# Results for crystals that contain indium: volume per atom and minimum optical phonon frequency

The volume per atom and minimum optical phonon frequency given here for 6 crystals that contain indium were obtained by calculation, with HISS as the method and the unnamed code as the code.

```
crystal,structure,volume per atom (Å³),min. optical phonon at Γ (cm⁻¹)
In2Cu,I4/mcm,19.68,69.75
AgInTe2,I-42d,33.74,34.37
Ti2In,P6_3/mmc,18.07,76.87
GaIn3N4,P-43m,14.04,134.09
AlIn3N4,P-43m,13.74,135.18
In2Pd,antifluorite,21.63,128.81
```

Across the table, crystals with a larger volume per atom mostly have a lower minimum optical phonon frequency, although the link is not strict. A counterexample appears with In2Pd and In2Cu: with 21.63 Å³ against 19.68 Å³, In2Pd has the larger volume per atom, and still its minimum optical phonon frequency is higher, at 128.81 cm⁻¹ compared with 69.75 cm⁻¹. Among all entries, AlIn3N4 shows the highest minimum optical phonon frequency and AgInTe2 the lowest minimum optical phonon frequency, with values of 135.18 cm⁻¹ and 34.37 cm⁻¹ respectively.